### Sheets that contain boron: mean nearest-neighbour distance, layer spacing, energy above the bulk and band gap

Calculations with rev-vdW-DF2 in VASP 6.6.1 gave the mean nearest-neighbour distance, layer spacing, energy above the bulk and band gap listed here. The table holds 8 sheets that contain boron.

| crystal | form | mean nearest-neighbour distance (Å) | layer spacing (Å) | energy above the bulk (J/m²) | band gap (eV) |
|---|---|---|---|---|---|
| B2O3 | 3 layers | 1.374 | 3.050 | 0.3 | 4.77 |
| AlB5N6 | 2 layers | 1.489 | 6.438 | 0.6 | 2.67 |
| InB2N3 | 2 layers | 1.568 | 3.162 | 0.4 | 2.46 |
| B2AsN | 2 layers | 1.597 | 4.476 | 0.3 | 1.42 |
| BP | 4 layers | 1.853 | 3.596 | 0.4 | 0.69 |
| B3P2N | 2 layers | 1.595 | 3.454 | 0.4 | 0.36 |
| AlBCO | 5 layers | 1.712 | 5.641 | 0.5 | 0.00 |
| B2TeC | 4 layers | 1.794 | 6.112 | 0.6 | 0.00 |

The largest layer spacing in the table belongs to AlB5N6. The smallest belongs to B2O3. Compare layer spacing and energy above the bulk. In most cases, the crystal with the larger layer spacing also has the higher energy above the bulk. B2AsN and InB2N3 are one exception. The layer spacing of B2AsN is larger (4.476 Å against 3.162 Å). But its energy above the bulk is lower (0.3 J/m² against 0.4 J/m²).